**Calculated density, mean nearest-neighbour distance, bulk modulus and elastic constant C33 of crystals of space group P-4m2**

Listed here are 10 crystals of space group P-4m2 together with their density, mean nearest-neighbour distance, bulk modulus and elastic constant C33, each value having been calculated at the GFN1-xTB level in tblite.

```
crystal   density (g/cm³)  mean nearest-neighbour distance (Å)  bulk modulus (GPa)  C33 (GPa)
Si14GeSn            2.682                                2.427                  82     123.10
GaAlP2              3.004                                2.408                  69     103.49
Al2AsP              3.094                                2.392                  69      97.71
VSi5C6              3.260                                1.922                 174     249.74
Si5Sn3              4.014                                2.529                  72     101.99
SiGeC6              4.260                                1.705                 303     614.17
Ga2AsP              4.394                                2.459                  63      94.39
GeSnC14             5.106                                1.654                 370     613.74
In2AsP              5.113                                2.594                  60      77.10
Ga3InAs4            5.317                                2.490                  60      83.74
```

The elastic constant C33 is highest for SiGeC6, with 614.17 GPa, and lowest for In2AsP, with 77.10 GPa. A higher elastic constant C33 is usually accompanied by a higher bulk modulus in this table. Not every pair follows the trend. GaAlP2, whose elastic constant C33 is higher than that of Si5Sn3 (103.49 GPa versus 101.99 GPa), has a bulk modulus of 69 GPa, which is lower than the 72 GPa found for Si5Sn3. The sequence Al2AsP 97.71 GPa, Ga2AsP 94.39 GPa, In2AsP 77.10 GPa shows the elastic constant C33 shrinking with each step down the group.